### Results for crystals of four elements: volume per atom and density

Calculated values of volume per atom and density for 11 crystals of four elements are given below. All runs used PBE in CP2K 2026.2.

| crystal | volume per atom (Å³) | density (g/cm³) |
|---|---|---|
| Nb3Al2W3C4 (P3m1) | 13.0 | 9.95 |
| LiTa2AuO6 (R3) | 11.8 | 9.32 |
| HfCo2MoSi2 (Pmc2_1) | 13.5 | 9.22 |
| ZrHfSO (P-6m2) | 14.8 | 8.89 |
| Bi4TeSO4 (P4/mmm) | 20.0 | 8.82 |
| Nb3SnPb2O9 (P-3m1) | 13.6 | 7.76 |
| SiGePb2O8 (Pmmm) | 11.9 | 7.46 |
| La2AlGaO6 (R-3) | 11.8 | 6.65 |
| Si3Ge3SnC (Cm) | 20.3 | 4.42 |
| Ca2MgZnPd (Imm2) | 24.5 | 3.75 |
| CaMgFeH6 (F-43m) | 8.6 | 2.72 |

Of the crystals in the table, Nb3Al2W3C4 had the highest density (9.95 g/cm³) and CaMgFeH6 the lowest density (2.72 g/cm³). Comparing the density with the volume per atom gave no clear pattern for this set. To get density in g/cm³, the mean atomic mass (in u) was divided by the volume per atom (in Å³) and the result multiplied by 1.6605. Mean density: 8.15 g/cm³ for the 6 crystals that contain oxygen, 6.01 g/cm³ for the others. The densities from PBE were likely slightly too low, since this method usually gives volumes slightly larger than measured.